The table below lists the density, elastic constant C11, elastic constant C44 and lattice parameter c of 6 crystals of space group P6_222, all calculated with PBE in the unnamed plane-wave code.

```json
[
  {"crystal": "NbPb2", "density (g/cm³)": 11.8, "C11 (GPa)": 134.1, "C44 (GPa)": 37.41, "c (Å)": 7.69},
  {"crystal": "MoPb2", "density (g/cm³)": 12.5, "C11 (GPa)": 121.0, "C44 (GPa)": 39.74, "c (Å)": 7.62},
  {"crystal": "TaGe2", "density (g/cm³)": 11.0, "C11 (GPa)": 273.9, "C44 (GPa)": 98.18, "c (Å)": 6.81},
  {"crystal": "NbGe2", "density (g/cm³)": 8.0, "C11 (GPa)": 269.8, "C44 (GPa)": 100.96, "c (Å)": 6.83},
  {"crystal": "NbSi2", "density (g/cm³)": 5.6, "C11 (GPa)": 348.0, "C44 (GPa)": 133.13, "c (Å)": 6.61},
  {"crystal": "VSi2", "density (g/cm³)": 4.6, "C11 (GPa)": 366.3, "C44 (GPa)": 134.36, "c (Å)": 6.36}
]
```

On the whole, the elastic constant C11 and the density move in opposite directions: a higher elastic constant C11 tends to come with a lower density. The trend breaks for TaGe2 and NbGe2. TaGe2 has an elastic constant C11 of 273.9 GPa and NbGe2 one of 269.8 GPa, yet the density is 11.0 g/cm³ for TaGe2 and 8.0 g/cm³ for NbGe2, so higher for TaGe2. The highest elastic constant C11 in the table belongs to VSi2 (366.3 GPa), the lowest elastic constant C11 to MoPb2 (121.0 GPa).